Listed below are the estimated Vickers hardness, longitudinal speed of sound and lattice parameter a of 8 crystals of space group P31m that contain arsenic. None of the values is taken from experiment: each was calculated with PET-OMAD-S, with UPET used for the runs.

```json
[
  {"crystal": "GaIn5As6", "estimated Vickers hardness (GPa)": 3.85, "longitudinal speed of sound (km/s)": 4.0, "a (Å)": 7.356},
  {"crystal": "Al6AsP2N3", "estimated Vickers hardness (GPa)": 6.95, "longitudinal speed of sound (km/s)": 7.5, "a (Å)": 6.022},
  {"crystal": "AlGa2In3As6", "estimated Vickers hardness (GPa)": 4.43, "longitudinal speed of sound (km/s)": 4.3, "a (Å)": 7.178},
  {"crystal": "Al6As2PN3", "estimated Vickers hardness (GPa)": 5.65, "longitudinal speed of sound (km/s)": 6.8, "a (Å)": 6.060},
  {"crystal": "In6Sb3As2P", "estimated Vickers hardness (GPa)": 3.06, "longitudinal speed of sound (km/s)": 3.6, "a (Å)": 7.649},
  {"crystal": "Al6As5N", "estimated Vickers hardness (GPa)": 6.26, "longitudinal speed of sound (km/s)": 6.0, "a (Å)": 6.656},
  {"crystal": "In6Sb3AsP2", "estimated Vickers hardness (GPa)": 3.21, "longitudinal speed of sound (km/s)": 3.8, "a (Å)": 7.599},
  {"crystal": "Ga6As5N", "estimated Vickers hardness (GPa)": 6.13, "longitudinal speed of sound (km/s)": 4.9, "a (Å)": 6.661}
]
```

The lattice parameter a ranges from 6.022 Å for Al6AsP2N3 to 7.649 Å for In6Sb3As2P. The order of the crystals by lattice parameter a is the exact reverse of their order by longitudinal speed of sound. Averaged over the 4 crystals that contain indium, the lattice parameter a comes to 7.446 Å, against 6.350 Å for the crystals that do not.